### Calculated mean nearest-neighbour distance, maximum atomic spin moment and formation energy for crystals that contain cobalt

Calculations with r2SCAN in the unnamed code gave the mean nearest-neighbour distance, maximum atomic spin moment and formation energy of 20 crystals that contain cobalt shown in the table.

| crystal | structure | mean nearest-neighbour distance (Å) | max. spin moment of an atom (μB) | formation energy (eV/atom) |
|---|---|---|---|---|
| LiCo2O4 | spinel | 1.883 | 0.366 | -1.5290 |
| SrCoF6 | R-3m | 1.946 | 3.471 | -2.7682 |
| MgCd2CoO4 | P3m1 | 2.035 | 2.438 | -1.5279 |
| ZrCoO3 | R-3 | 2.041 | 2.638 | -2.5809 |
| Cs2NaCoF6 | R-3m | 2.198 | 3.118 | -2.7675 |
| Al3Co8Si5 | P1 | 2.294 | 0.748 | -0.4987 |
| VCo2SiGe | Cmcm | 2.328 | 2.093 | -0.1028 |
| CoSi | CsCl type | 2.393 | 0.964 | -0.3417 |
| Fe5Co3Ni2 | Cmmm | 2.443 | 3.099 | -0.1227 |
| FeCo3Ge | Cmcm | 2.448 | 3.049 | -0.1463 |
| MnAlCo2 | Heusler | 2.451 | 2.918 | -0.3797 |
| Co5Rh | Pmm2 | 2.465 | 2.024 | 0.0138 |
| Fe3Co2Ni7 | P2/m | 2.467 | 3.101 | -0.1194 |
| FeCoRuGe | P3m1 | 2.476 | 3.200 | -0.2101 |
| CoNi4Pd2Pt | P4mm | 2.489 | 2.175 | -0.0219 |
| MnCoIrSi | F-43m | 2.523 | 3.419 | -0.5785 |
| MnCo2Sn | Heusler | 2.577 | 3.465 | -0.1546 |
| TiMnCo4Sn2 | P4/nmm | 2.587 | 3.571 | -0.2734 |
| Nb2CoCu | P4/mmm | 2.682 | 1.763 | 0.0324 |
| CoAg3 | Cu3Au type | 2.838 | 2.027 | 0.2627 |

A higher formation energy mostly goes with a larger mean nearest-neighbour distance. The tendency does not hold for VCo2SiGe compared with MnCoIrSi. Although VCo2SiGe has the higher formation energy (-0.1028 eV/atom, against -0.5785 eV/atom for MnCoIrSi), its mean nearest-neighbour distance of 2.328 Å is smaller than the 2.523 Å of MnCoIrSi. Mean formation energy: -1.8793 eV/atom for the 3 crystals that contain oxygen, -0.4810 eV/atom for the rest.